Listed below are the net spin moment per atom and volume per atom of 6 crystals that contain chromium. The values were calculated with VASP at the revTPSS level. The values of the mean atomic mass are derived from the composition alone and are not results of the calculations.

\begin{tabular}{lrrrr}
\hline
crystal & structure & net moment per atom (μB) & volume per atom (Å³) & mean atomic mass (u) \\
\hline
TiNbCrN3 & P3m1 & 0.413 & 9.7 & 39.1 \\
TaCrN2 & P4/mmm & 0.604 & 9.9 & 65.2 \\
NaCrO2 & C2/m & 0.000 & 10.2 & 26.7 \\
Cr2FeO4 & spinel & 0.286 & 10.5 & 32.0 \\
CrS & NiAs type & 0.000 & 14.0 & 42.0 \\
CrSb & NiAs type & 1.388 & 19.6 & 86.9 \\
\hline
\end{tabular}

As a general tendency, crystals whose mean atomic mass is higher also have a larger net spin moment per atom. One counterexample is found in CrS, whose mean atomic mass is higher than that of Cr2FeO4 (42.0 u against 32.0 u) while its net spin moment per atom is smaller (0.000 μB against 0.286 μB).